**Computed substitution energy and distance to the site's neighbours of indium-doped crystals that contain germanium**

For 12 indium-doped crystals that contain germanium, the substitution energy and distance to the site's neighbours were calculated with HSE06 in the unnamed plane-wave code and collected in the table below.

| crystal | crystal structure | defect | substitution energy (eV) | mean distance to neighbours (Å) |
|---|---|---|---|---|
| Sc2Ge2O7 | C2/m | In-doped, cell of 33 atoms | 3.97 | 2.01 |
| SiGe4SnN8 | I-4 | In-doped, cell of 28 atoms | 2.26 | 2.10 |
| Hf2Ge | I4/mcm | In-doped, cell of 24 atoms | 2.11 | 2.86 |
| Sc4Ge3 | I-43d | In-doped, cell of 28 atoms | 1.73 | 2.96 |
| Mo3Ge | Pm-3n | In-doped, cell of 32 atoms | 1.44 | 2.81 |
| GeS2 | I-42d | In-doped, cell of 48 atoms | 1.26 | 2.46 |
| TaGe2 | P6_222 | In-doped, cell of 27 atoms | 0.86 | 2.85 |
| GeSe2 | I-42d | In-doped, cell of 48 atoms | 0.70 | 2.59 |
| CaNiGe | P4/nmm | In-doped, cell of 24 atoms | 0.44 | 2.69 |
| BaMgAgGe2 | I-4m2 | In-doped, cell of 45 atoms | 0.34 | 2.84 |
| Cu2GeS3 | Imm2 | In-doped, cell of 30 atoms | -0.33 | 2.47 |
| CuAgHgGeTe4 | I-4 | In-doped, cell of 32 atoms | -0.47 | 2.78 |

Of all entries, In-doped Sc2Ge2O7 had the highest substitution energy, at 3.97 eV, and In-doped CuAgHgGeTe4 the lowest, at -0.47 eV. Across these crystals, the distance to the site's neighbours and the substitution energy varied without any clear relation to each other. Although In-doped Mo3Ge and In-doped CuAgHgGeTe4 were close in distance to the site's neighbours, at 2.81 Å and 2.78 Å, their substitution energies of 1.44 eV and -0.47 eV were clearly apart. Only neutral defects were considered, and each energy assumes that atoms were exchanged with the pure elements.